## Degree of spin polarisation near the Fermi level and net spin moment per atom of crystals of space group P4/mmm

For 13 crystals of space group P4/mmm we calculated degree of spin polarisation near the Fermi level and net spin moment per atom with PBE, using GPAW 26.7.0, and collected the results in the table. The crystal structures had been relaxed with PBEsol before these calculations.

\begin{tabular}{lrr}
\hline
crystal & degree of spin polarisation (\%) & net moment per atom (μB) \\
\hline
TiCo2Ag & 83.39 & 0.206 \\
FeCoNi6 & 75.16 & 1.052 \\
Mn5Co4Pt & 73.46 & 2.074 \\
Mn5Co4Ni & 62.46 & 2.043 \\
Fe2Co5Ni & 61.19 & 1.669 \\
Fe2CoPd & 59.44 & 1.894 \\
Fe2CoPd5 & 54.12 & 1.223 \\
Co2AgIr & 51.13 & 1.136 \\
Fe2CoNi5 & 49.78 & 1.293 \\
Fe5CoCuPt & 42.44 & 1.862 \\
Fe2CoPt5 & 21.90 & 1.242 \\
Nb2CoCu & 7.41 & 0.430 \\
TaCrN2 & 1.34 & 0.577 \\
\hline
\end{tabular}

The largest net spin moment per atom in the table belongs to Mn5Co4Pt, at 2.074 μB. At the other end is TiCo2Ag, with 0.206 μB. The net spin moments per atom do not follow the degrees of spin polarisation near the Fermi level in any recognisable pattern.

The net spin moment per atom shows no steady trend along Fe2CoNi5 1.293 μB, Fe2CoPd5 1.223 μB, Fe2CoPt5 1.242 μB, although only one element is replaced, down its group. Averaged over the 3 crystals that contain platinum, the net spin moment per atom is 1.726 μB, against 1.152 μB for the rest.